Listed below are the density of states near the Fermi level and density of 10 crystals of space group Pm that contain silicon, as calculated using PBEsol and the VASP 6.6.1 code.

| crystal | DOS within 0.2 eV of the Fermi level (states/eV per atom) | density (g/cm³) |
|---|---|---|
| Co2Pt2SiGe3 | 0.22 | 11.00 |
| CoPd5Si2Ge | 0.46 | 9.72 |
| Ti2PtIrSi4 | 0.45 | 8.71 |
| Co2PdIrSi4 | 0.28 | 8.54 |
| Ti2Ni3PtSi2 | 0.46 | 8.52 |
| Ni2IrMoSi4 | 0.30 | 8.26 |
| HfNiRu2Si4 | 0.33 | 8.11 |
| Co3Ni3Si2Ge | 0.87 | 7.94 |
| HfTi2Ni2Si3 | 1.01 | 6.98 |
| Ti3NbSi4 | 0.48 | 4.95 |

For most of the crystals, a higher density goes together with a lower density of states near the Fermi level. Not all crystals follow this pattern. The density is higher for CoPd5Si2Ge (9.72 g/cm³) than for Ni2IrMoSi4 (8.26 g/cm³), whereas the density of states near the Fermi level of CoPd5Si2Ge (0.46 states/eV per atom) is higher than that of Ni2IrMoSi4 (0.30 states/eV per atom).

A further exception is found for Ti2Ni3PtSi2 and HfNiRu2Si4. Although Ti2Ni3PtSi2 has the higher density (8.52 g/cm³ against 8.11 g/cm³), its density of states near the Fermi level is higher than that of HfNiRu2Si4 (0.46 states/eV per atom against 0.33 states/eV per atom). The 3 crystals that contain germanium have a mean density of 9.55 g/cm³, compared with 7.72 g/cm³ for the remainder. Of all entries, Co2Pt2SiGe3 shows the highest density, 11.00 g/cm³, and Ti3NbSi4 the lowest, 4.95 g/cm³.